The table below lists the volume per atom and density of states at the Fermi level of 15 crystals that contain ruthenium, and every value in it was calculated with PBEsol in VASP.

| crystal | structure | volume per atom (Å³) | DOS at the Fermi level (states/eV per atom) |
|---|---|---|---|
| CoNiRu | P3m1 | 11.548 | 1.5 |
| NiRu | CsCl type | 11.918 | 1.1 |
| SrRuO3 | cubic perovskite | 11.960 | 0.6 |
| FeRuBi2O6 | R3 | 12.109 | 0.6 |
| BaRuO3 | cubic perovskite | 12.665 | 0.6 |
| CoIrRu | P3m1 | 12.753 | 1.2 |
| SrZrRuPbO6 | I-4 | 12.914 | 0.3 |
| RuMoP | P-62m | 13.434 | 0.8 |
| CoRuSi2Ge2 | R-3m | 14.516 | 0.3 |
| V4CoRu | P4/mmm | 14.658 | 1.6 |
| TiTaRu2 | Heusler | 14.819 | 0.8 |
| Ta3Ru3SiGe2 | P-6 | 14.897 | 0.7 |
| TaRu2W | Heusler | 15.107 | 2.0 |
| ScTaRu2 | Heusler | 15.551 | 0.1 |
| Ta4CoRu | P4/mmm | 17.890 | 1.0 |

Reading down the column, we find that the density of states at the Fermi level is highest for TaRu2W, at 2.0 states/eV per atom, and lowest for ScTaRu2, at 0.1 states/eV per atom. If we compare the density of states at the Fermi level with the volume per atom, no clear pattern appears in these data. If we separate the crystals that contain oxygen from the others, we find a mean density of states at the Fermi level of 0.5 states/eV per atom for these 4 and 1.0 states/eV per atom for the remaining ones.